The table lists the elastic constant C12, Young's modulus and Poisson's ratio of 11 crystals that contain lanthanum, calculated with SevenNet-0 in SevenNet.

```
crystal	C12 (GPa)	Young's modulus (GPa)	Poisson's ratio
Cs2LiLaI6 (Fm-3m)	9	14	0.32
LaSmCl6 (P-6)	17	43	0.28
LaSnO (P4/nmm)	42	37	0.39
LaAgO2 (R-3m)	62	62	0.38
LaNbSi2O8 (I-4m2)	66	146	0.36
CaLa2Cu2O6 (I4/mmm)	89	114	0.35
NaLaTi2O6 (P4/mmm)	94	216	0.29
CsLaGe2O6 (P4/mmm)	103	221	0.24
SrLaTiAlO6 (F-43m)	121	250	0.27
CaLaTiAlO6 (F-43m)	122	254	0.27
LaLuY2O6 (P3m1)	141	77	0.40
```

LaLuY2O6 has the highest elastic constant C12 (141 GPa) and Cs2LiLaI6 the lowest elastic constant C12 (9 GPa). The Young's modulus is usually higher where the elastic constant C12 is higher.

Compared with NaLaTi2O6, LaLuY2O6 has a higher elastic constant C12 (141 GPa versus 94 GPa) and yet a lower Young's modulus (77 GPa versus 216 GPa). Averaged over the 3 crystals that contain titanium, the elastic constant C12 is 112 GPa, against 66 GPa for the rest.